Calculated data: maximum atomic spin moment and maximum gap near the Fermi level of 14 point defects in crystals that contain oxygen. Method: LAK. Program: VASP. Structures were relaxed with PBE before these calculations.

| crystal | crystal structure | defect | max. spin moment of an atom (μB) | max. gap near the Fermi level (eV) |
|---|---|---|---|---|
| TiSiO4 | C2 | 12.5% F | 0.48 | 4.326 |
| Ca2SiCO6 | R32 | 25% Na | 0.19 | 4.223 |
| ZnCO3 | R-3c | Sb-doped, cell of 40 atoms | 0.36 | 3.370 |
| NaLi7O4 | P-43m | Cd-doped, cell of 48 atoms | 0.19 | 3.291 |
| Zr2HfTiO8 | I-42m | Nb-doped, cell of 24 atoms | 0.71 | 3.216 |
| ZrP2O7 | Pa-3 | Cl-doped, cell of 40 atoms | 0.28 | 2.785 |
| AlGaO3 | C2/m | 16.7% N | 0.55 | 2.510 |
| BaSrTi2O6 | P4mm | Ba vacancy, cell of 39 atoms | 0.12 | 2.304 |
| SrWO4 | I4_1/a | W vacancy, cell of 23 atoms | 1.36 | 1.870 |
| Lu2TaNbO8 | P2 | Cu interstitial, cell of 25 atoms | 0.72 | 1.615 |
| Ba2HfTiO6 | P4/mmm | V-doped, cell of 40 atoms | 1.02 | 1.461 |
| NbSbO5 | Cc | Nb vacancy, cell of 27 atoms | 1.34 | 1.458 |
| CrBiO3 | R32 | Bi vacancy, cell of 29 atoms | 2.92 | 1.025 |
| TaNbO5 | Pm | Ta vacancy, cell of 27 atoms | 0.93 | 0.862 |

The Bi vacancy in CrBiO3 has the largest maximum atomic spin moment in the table, 2.92 μB. The Ba vacancy in BaSrTi2O6 has the smallest maximum atomic spin moment, 0.12 μB. There is a tendency here. Crystals with a larger maximum gap near the Fermi level usually have a smaller maximum atomic spin moment. An example that breaks the trend is TiSiO4 with 12.5% F, whose maximum gap near the Fermi level of 4.326 eV is larger than the 2.304 eV of the Ba vacancy in BaSrTi2O6, but whose maximum atomic spin moment of 0.48 μB is larger than the 0.12 μB of the Ba vacancy in BaSrTi2O6.